## Work function and surface energy for films that contain manganese

Quantum ESPRESSO calculations with PBE gave the work function and surface energy of the 9 films that contain manganese tabulated below.

```
crystal        crystal structure    film  work function (eV)  surface energy (J/m²)
MnTe2(001)                  Pa-3  10.1 Å                 4.7                  0.323
MnS(001)               rock salt  10.2 Å                 4.2                  0.324
VMnO4(001)                P2_1/c   9.8 Å                 5.4                  0.792
MnAlNiSi(110)              F-43m   8.0 Å                 4.6                  1.203
MnGa(110)                 P4/mmm   7.7 Å                 4.5                  1.369
MnO2(001)                 rutile   5.8 Å                 5.8                  1.409
MnFeCo2(010)                Immm   8.1 Å                 4.8                  2.147
MnRuP2(010)               Pmc2_1  18.3 Å                 4.2                  2.311
MnFe2(010)                  Cmmm   8.0 Å                 4.8                  2.529
```

The surface energy shows no clear dependence on the work function in these data. Of these crystals, MnFe2(010) has the highest surface energy, at 2.529 J/m², and MnTe2(001) the lowest surface energy, at 0.323 J/m².